### Computed values for crystals of space group Immm that contain oxygen: formation energy, maximum zone-centre phonon frequency without LO shift, transverse speed of sound and mean nearest-neighbour distance

Calculations with SevenNet-0, performed in SevenNet 0.13.0, provide the formation energy, maximum zone-centre phonon frequency without LO shift, transverse speed of sound and mean nearest-neighbour distance of 7 crystals of space group Immm that contain oxygen, which are shown in the table.

```
crystal    formation energy (eV/atom)  max. phonon at Γ, no LO shift (cm⁻¹)  transverse speed of sound (km/s)  mean nearest-neighbour distance (Å)
HfSi2GeO8                     -2.5009                                   922                             4.482                                 1.84
Mg4CdO5                       -2.3395                                   583                             3.962                                 2.12
ZrHf3O8                       -3.5101                                   734                             3.333                                 2.10
ZrNb2O6                       -2.6355                                   521                             3.185                                 2.17
Hf2TiO6                       -3.2812                                   658                             3.051                                 2.13
Y2TaP3O                       -1.4149                                   556                             2.567                                 2.42
Y2TaAs3O                      -1.3331                                   494                             2.107                                 2.48
```

- In general, the mean nearest-neighbour distance is smaller where the transverse speed of sound is higher, with some exceptions.
- A case that does not fit is that of Mg4CdO5 and ZrHf3O8. The transverse speed of sound is 3.962 km/s for Mg4CdO5 and 3.333 km/s for ZrHf3O8, and the mean nearest-neighbour distance is 2.12 Å and 2.10 Å, so the crystal with the higher transverse speed of sound here has the larger mean nearest-neighbour distance.
- In this set, HfSi2GeO8 stands at the top in transverse speed of sound, with 4.482 km/s, and Y2TaAs3O at the bottom, with 2.107 km/s.